Computed mean nearest-neighbour distance, work function and band gap across films with (11-20) faces that contain tellurium

Here we present mean nearest-neighbour distance, work function and band gap for 6 films with (11-20) faces that contain tellurium, all calculated with PBE in CP2K 2026.2.

| crystal | crystal structure | film | mean nearest-neighbour distance (Å) | work function (eV) | band gap (eV) |
|---|---|---|---|---|---|
| LuTe(11-20) | NiAs type | 10.0 Å | 2.952 | 3.19 | 0.000 |
| TlSbTe2(11-20) | R-3m | 6.7 Å | 3.139 | 4.31 | 0.000 |
| SnPbTe2(11-20) | R-3m | 6.9 Å | 3.155 | 4.41 | 0.000 |
| PtTeSe(11-20) | P3m1 | 7.8 Å | 2.549 | 4.83 | 0.000 |
| NiTe(11-20) | – | 8 Å, Te at the surface | 2.557 | 4.65 | 0.000 |
| Ni2TeSe(11-20) | – | 8 Å, Se at the surface | 2.475 | 4.96 | 0.000 |

At the two ends of the mean nearest-neighbour distance range sit SnPbTe2(11-20), with 3.155 Å, and Ni2TeSe(11-20), with 2.475 Å. Crystals with a larger mean nearest-neighbour distance tend to have a smaller work function. An exception appears for SnPbTe2(11-20) and LuTe(11-20), where SnPbTe2(11-20) has the larger mean nearest-neighbour distance (3.155 Å against 2.952 Å) but a larger work function (4.41 eV against 3.19 eV).